Computed mean nearest-neighbour distance and band gap for a set of crystals that contain oxygen

The table lists the mean nearest-neighbour distance and band gap of 9 crystals that contain oxygen, calculated with rSCAN in GPAW.

```json
[
  {"crystal": "TiNbW2O8", "structure": "Pmmm", "mean nearest-neighbour distance (Å)": 1.979, "band gap (eV)": 0.0},
  {"crystal": "Ba3PbO", "structure": "Pm-3m", "mean nearest-neighbour distance (Å)": 2.983, "band gap (eV)": 0.0},
  {"crystal": "Sc6Al2O", "structure": "Fm-3m", "mean nearest-neighbour distance (Å)": 2.394, "band gap (eV)": 0.0},
  {"crystal": "AlInCu2O4", "structure": "P-3m1", "mean nearest-neighbour distance (Å)": 1.904, "band gap (eV)": 1.1},
  {"crystal": "ZrSeO", "structure": "half-Heusler", "mean nearest-neighbour distance (Å)": 2.579, "band gap (eV)": 1.2},
  {"crystal": "AlGaCu2O4", "structure": "P-3m1", "mean nearest-neighbour distance (Å)": 1.885, "band gap (eV)": 1.6},
  {"crystal": "MgZn2O3", "structure": "P3m1", "mean nearest-neighbour distance (Å)": 1.966, "band gap (eV)": 1.8},
  {"crystal": "GeSnO4", "structure": "Cmmm", "mean nearest-neighbour distance (Å)": 1.919, "band gap (eV)": 1.9},
  {"crystal": "TiGeO4", "structure": "F-43m", "mean nearest-neighbour distance (Å)": 1.750, "band gap (eV)": 4.8}
]
```

For most crystals in the table, a larger band gap is accompanied by a smaller mean nearest-neighbour distance. Against this tendency, the mean nearest-neighbour distance of ZrSeO (2.579 Å) is larger than that of TiNbW2O8 (1.979 Å), even though the band gap of ZrSeO (1.2 eV) is larger than that of TiNbW2O8 (0.0 eV).